The table lists the minimum direct gap, ionisation energy and electron affinity of 10 films that contain selenium, calculated with HSE06 in VASP. All structures had been relaxed with PBE prior to these calculations.

| crystal | crystal structure | film | minimum direct gap (eV) | ionisation energy (eV) | electron affinity (eV) |
|---|---|---|---|---|---|
| Mg5Se2S3(11-20) | R3m | 6.2 Å | 3.84 | 6.700 | 2.9 |
| Ge2SnTe2Se(11-20) | P3m1 | 4.2 Å | 1.44 | 5.117 | 3.8 |
| MgPbTeSe(11-20) | R3m | 8.5 Å | 2.39 | 5.528 | 3.3 |
| Ge5Te3SeS(010) | Cm | 6.2 Å | 1.15 | 5.282 | 4.2 |
| HgSe(110) | zinc blende | 6.6 Å | 1.39 | 5.867 | 4.5 |
| Ca2TeSe(11-20) | R-3m | 6.5 Å | 1.79 | 4.490 | 2.7 |
| Zn2SeS(11-20) | P3m1 | 7.9 Å | 3.41 | 6.681 | 3.3 |
| SnSe(001) | rock salt | 12.1 Å | 0.85 | 4.387 | 3.5 |
| Sc2Se3(010) | Pnma | 5.7 Å | 2.24 | 6.433 | 4.2 |
| ZnCdSeS(11-20) | P3m1 | 8.2 Å | 2.78 | 6.493 | 3.7 |

The minimum direct gap of Mg5Se2S3(11-20), 3.84 eV, is the maximum of the set. The minimum, 0.85 eV, belongs to SnSe(001). In most cases the minimum direct gap is larger where the ionisation energy is higher. For Ge5Te3SeS(010) and Ca2TeSe(11-20) the trend does not hold: Ge5Te3SeS(010) has the higher ionisation energy (5.282 eV, 4.490 eV for Ca2TeSe(11-20)), and its minimum direct gap of 1.15 eV is smaller than the 1.79 eV of Ca2TeSe(11-20). The 4 crystals that contain sulfur have a mean minimum direct gap of 2.79 eV, against 1.68 eV for the remainder.